# Table of distance to the site's neighbours, density of states near the Fermi level and change in volume per atom for point defects in crystals that contain germanium

We calculated the distance to the site's neighbours, density of states near the Fermi level and change in volume per atom of 18 point defects in crystals that contain germanium with rev-vdW-DF2. The runs were done in CP2K 2026.2. The table shows the results.

| crystal | crystal structure | defect | mean distance to neighbours (Å) | DOS within 0.4 eV of the Fermi level (states/eV per atom) | change in volume (%) |
|---|---|---|---|---|---|
| Hf4Ni7Ge6 | Im-3m | 14.3% Pd | 2.557 | 0.728 | 2.27 |
| Sc4Ge3 | I-43d | 16.7% Sn | 2.970 | 0.553 | 3.22 |
| LaPd2Ge2 | I4/mmm | Zr-doped, cell of 25 atoms | 3.305 | 0.528 | -2.49 |
| TiTaSiGe | Pmm2 | 25% Al | 2.827 | 0.517 | -0.19 |
| Ge5Sn3 | R3 | Al-doped, cell of 32 atoms | 2.594 | 0.394 | 0.37 |
| Ca2Ge2Sn | P4/mbm | 12.5% Sb | 2.726 | 0.382 | 2.62 |
| LaIrGe3 | I4mm | In-doped, cell of 25 atoms | 2.599 | 0.326 | 1.44 |
| W3MoSi4Ge4 | I4mm | 25% In | 2.805 | 0.284 | 5.52 |
| SiGe5Sn4 | R3m | 20% N | 2.434 | 0.283 | -6.88 |
| Pd2SiGe | Pmn2_1 | 25% In | 2.809 | 0.276 | 2.02 |
| WMoSi3Ge | P4mm | 8.33% Zn, +2% biaxial strain in the (001) plane | 2.701 | 0.270 | 0.86 |
| GeSnPbC | R3m | 14.3% Ga | 2.646 | 0.226 | -0.26 |
| Ge2Sb2Te5 | P-3m1 | Y-doped, cell of 36 atoms | 3.083 | 0.220 | 0.39 |
| GeSnTe2 | Pmn2_1 | 25% Bi | 3.088 | 0.208 | -1.04 |
| GePb | zinc blende | Sb-doped, cell of 32 atoms | 2.989 | 0.201 | 1.83 |
| Ge | diamond | 6.25% As | 2.570 | 0.191 | 1.76 |
| SiGe2Sn | P3m1 | 12.5% Bi | 2.771 | 0.186 | 1.05 |
| Si2GeC | R3m | P-doped, cell of 28 atoms | 2.417 | 0.186 | 5.40 |

For TiTaSiGe with 25% Al, the distance to the site's neighbours is 2.827 Å and the density of states near the Fermi level is 0.517 states/eV per atom. For Pd2SiGe with 25% In, they are 2.809 Å and 0.276 states/eV per atom. So the distance to the site's neighbours matches closely, but the density of states near the Fermi level clearly differs. In this table, the density of states near the Fermi level does not follow the distance to the site's neighbours in any clear way.